## Calculated band gap and mean nearest-neighbour distance of crystals of space group C2/m that contain oxygen

Listed here are 13 crystals of space group C2/m that contain oxygen with their band gap and mean nearest-neighbour distance, all calculated with vdW-DF-C09 using SIESTA.

| crystal | band gap (eV) | mean nearest-neighbour distance (Å) |
|---|---|---|
| CdSn3O4 | 0.66 | 2.22 |
| Ba2LaNbO6 | 3.03 | 2.18 |
| NaAgO2 | 0.40 | 2.12 |
| Sr2HfRuO6 | 0.00 | 2.10 |
| Sr2HfTiO6 | 2.69 | 2.09 |
| YNbO4 | 3.19 | 1.97 |
| LuNbO4 | 3.14 | 1.97 |
| TiNbV2O8 | 0.00 | 1.95 |
| LiCo3O6 | 0.00 | 1.89 |
| Ca3V2O8 | 3.40 | 1.85 |
| ZrSi3O8 | 2.93 | 1.82 |
| TiSi3O8 | 1.66 | 1.80 |
| Si3CO8 | 2.74 | 1.67 |

In this table the mean nearest-neighbour distance and the band gap show no clear relation. The mean nearest-neighbour distance of YNbO4, 1.97 Å, is close to that of TiNbV2O8, 1.95 Å. Their band gaps, however, are 3.19 eV and 0.00 eV. At 2.22 Å, the mean nearest-neighbour distance of CdSn3O4 is the largest in the table. The mean nearest-neighbour distance of Si3CO8, at 1.67 Å, is the smallest.